Values of outward shift of the neighbours and defect formation energy in point defects in crystals that contain oxygen

Below you will find 16 point defects in crystals that contain oxygen, each with its outward shift of the neighbours and defect formation energy as calculated in SevenNet 0.13.0 with SevenNet-l3i5.

```
crystal     crystal structure                                                                  defect  mean outward shift of neighbours (Å)  defect formation energy (eV)
TiSi3O8                  P2/m                                            Ti vacancy, cell of 47 atoms                                  0.09                        12.766
K3TaNb2O9                Amm2                                            Nb vacancy, cell of 29 atoms                                 -0.18                        12.711
LuAl3O6                    R3                              Al vacancy (site 2 of 3), cell of 39 atoms                                  0.23                        11.018
ZrO2                   Pca2_1                               O vacancy (4-fold site), cell of 23 atoms                                  0.00                         6.141
BaCaNb2O6                Amm2                               O vacancy (6-fold site), cell of 29 atoms                                 -0.03                         5.955
Ba3MgNb2O9              P-3m1                              O vacancy (next to 2 Nb), cell of 29 atoms                                  0.06                         5.353
MgZnO2                   R-3m     O vacancy, −3% biaxial strain in the (0001) plane, cell of 27 atoms                                 -0.09                         5.008
HfTiPb2O6                P4mm                              O vacancy (next to 1 Ti), cell of 39 atoms                                  0.42                         4.483
SiGeO4                   Cmmm                     O vacancy (next to 1 Ge and 2 Si), cell of 23 atoms                                 -0.16                         4.382
AlInO3                    R3c                                     In-on-Al antisite, cell of 40 atoms                                  0.16                         4.292
Ta2Cd2O7                Fd-3m                               O vacancy (4-fold site), cell of 43 atoms                                  0.11                         3.868
SiGeSn2O8                C2/m               O vacancy (next to 1 Ge, 1 Si and 1 Sn), cell of 35 atoms                                 -0.09                         3.599
Zn2GeSnO6                  R3                       Sn-on-Zn antisite (site 2 of 2), cell of 40 atoms                                  0.13                         1.760
IrO2                 P4_2/mnm  Ir vacancy, +0.75% biaxial strain in the (001) plane, cell of 23 atoms                                  0.11                         0.800
KYSO                     Pmm2                                       Y-on-K antisite, cell of 32 atoms                                 -0.48                        -0.852
ZrHfTi2O8                C222                                     Hf-on-Ti antisite, cell of 36 atoms                                  0.08                        -1.555
```

In this table the defect formation energy and the outward shift of the neighbours show no clear relation to each other. Of the crystals in the table, the Ti vacancy in TiSi3O8 has the highest defect formation energy (12.766 eV) and the Hf-on-Ti antisite in ZrHfTi2O8 the lowest defect formation energy (-1.555 eV). Among the 3 crystals that contain niobium, the defect formation energy averages 8.006 eV, while the other crystals average 4.285 eV. The defect energies are for neutral defects, with atoms exchanged against the pure elements.